**Calculated formation energy, net spin moment per atom outside the frozen 4f shells and volume per atom for crystals that contain germanium**

For each of 9 crystals that contain germanium, the formation energy, net spin moment per atom outside the frozen 4f shells and volume per atom were calculated with PBE in VASP 6.6.1 and entered in the table below.

```
crystal               formation energy (eV/atom)  net moment per atom, without frozen 4f (μB)  volume per atom (Å³)
Tb4Zn4CoGe6 (Cmc2_1)                       -0.46                                         0.08                  20.2
PrNiGe (Pnma)                              -0.68                                         0.00                  19.5
PrZrFeGe4 (Cmcm)                           -0.52                                         0.23                  19.4
Dy3Co2Ge3 (Cmcm)                           -0.72                                         0.00                  19.1
Ho4Ni3Ge12 (Pmm2)                          -0.54                                         0.00                  18.6
TmNiGe (Pnma)                              -0.81                                         0.00                  17.2
TmFeGe3 (Pm-3m)                            -0.28                                         0.01                  16.7
TbMn6Ge2Sn4 (P6/mmm)                       -0.21                                         0.98                  16.6
TmV6GaGe5 (P-6m2)                          -0.41                                         0.00                  15.6
```

Of the crystals in the table, TbMn6Ge2Sn4 has the highest formation energy, at -0.21 eV/atom, and TmNiGe the lowest, at -0.81 eV/atom. On the whole, the formation energy is higher where the net spin moment per atom outside the frozen 4f shells is larger. A departure from this is found for PrZrFeGe4 and TmFeGe3. Although the net spin moment per atom outside the frozen 4f shells of PrZrFeGe4 is larger (0.23 μB versus 0.01 μB), its formation energy is lower (-0.52 eV/atom versus -0.28 eV/atom). Dividing the table by whether the crystals contain nickel gives a mean formation energy of -0.68 eV/atom for the 3 that do and -0.43 eV/atom for those that do not.